Table of electron affinity and ionisation energy: films with (110) faces

This table collects 9 films with (110) faces. Their electron affinity and ionisation energy were calculated with VASP 6.6.1 at the LAK level. We started from structures that had been relaxed with PBEsol.

```
crystal       crystal structure                     film  electron affinity (eV)  ionisation energy (eV)
In2O3(110)                 C2/m                    6.4 Å                   5.202                    7.05
BN(110)             zinc blende                    8.9 Å                   3.744                    6.93
InN(110)                      –  11 Å, In at the surface                   4.788                    5.47
BAs(110)            zinc blende                   16.9 Å                   4.606                    5.33
AlSb(110)           zinc blende                    6.5 Å                   4.955                    4.97
ScIn2N3(110)                  –  11 Å, Sc at the surface                   2.762                    3.72
KH(110)               rock salt                   11.9 Å                   0.596                    3.66
TiC(110)            zinc blende                    5.0 Å                   3.469                    3.54
AlB2N3(110)                   –   8 Å, Al at the surface                   2.525                    2.85
```

Among the crystals in the table, In2O3(110) has the largest electron affinity at 5.202 eV, and KH(110) has the smallest at 0.596 eV. On the whole, electron affinity and ionisation energy rise together here: a larger electron affinity usually comes with a higher ionisation energy. One exception is AlSb(110). Its electron affinity is larger than that of BN(110) (4.955 eV against 3.744 eV), yet its ionisation energy is lower (4.97 eV against 6.93 eV).